Here we summarize LAK calculations in VASP of the band gap and lattice parameter a for 6 crystals of space group P4_2/mnm. The mean atomic mass is not a result of the calculations. It follows directly from the formula.

```
crystal  mean atomic mass (u)  band gap (eV)  a (Å)
Ir                     192.22            0.0   4.68
PbBr2                  122.34            3.2   7.19
PbCl2                   92.70            3.6   6.80
BiO2                    80.33            0.0   5.15
SnO2                    50.24            1.9   4.78
MgO                     20.15            4.3   5.51
```

If you sort the crystals by lattice parameter a, the band gap mostly increases along with it, though a few crystals break the pattern. Compare PbBr2 and MgO. The lattice parameter a is larger for PbBr2 (7.19 Å against 5.51 Å), but the band gap of PbBr2 is smaller (3.2 eV against 4.3 eV), contrary to the trend. The 3 crystals that contain oxygen have a mean lattice parameter a of 5.15 Å, and the others one of 6.22 Å. The lattice parameter a spans from 4.68 Å for Ir to 7.19 Å for PbBr2.